Calculated values of net spin moments per atom for crystals of space group I4/mmm

For 12 crystals of space group I4/mmm I calculated the net spin moments per atom with HSE06, running the calculations in the unnamed code. The results are in the table that follows. For the structures themselves I relied on a prior relaxation with PBE. I did not calculate the mean atomic mass. It comes directly from the chemical formula.

| crystal | mean atomic mass (u) | net moment per atom (μB) |
|---|---|---|
| BaMnBiSb | 130.75 | 0.000 |
| Na2Li4MnCl8 | 27.49 | 0.333 |
| BaMnBiP | 108.06 | 0.000 |
| La2NiS4 | 66.39 | 0.102 |
| Nd2NiO4 | 58.74 | 1.143 |
| VO2 | 27.65 | 0.333 |
| Fe14CoNiN4 | 47.77 | 2.102 |
| Ba2MnMoO6 | 52.15 | 0.500 |
| BaMnSb2 | 108.95 | 0.000 |
| Nd2CuO4 | 59.43 | 0.948 |
| BaMnBiAs | 119.04 | 0.000 |
| Ba3V2O7 | 52.16 | 0.167 |

Averaged over the 3 crystals that contain nickel, the net spin moment per atom is 1.116 μB, compared with 0.253 μB for the remaining crystals. Crystals with a larger net spin moment per atom mostly have a lower mean atomic mass.

The tendency does not hold for Nd2NiO4 and Na2Li4MnCl8. The net spin moment per atom of Nd2NiO4 is 1.143 μB and that of Na2Li4MnCl8 is 0.333 μB, but the mean atomic mass of Nd2NiO4, 58.74 u, is higher than the 27.49 u of Na2Li4MnCl8. Another case I want to point out involves Nd2CuO4 and VO2. I obtain a net spin moment per atom of 0.948 μB for Nd2CuO4 and 0.333 μB for VO2, so Nd2CuO4 has the larger net spin moment per atom. The mean atomic mass of Nd2CuO4, however, is higher, with 59.43 u for Nd2CuO4 against 27.65 u for VO2.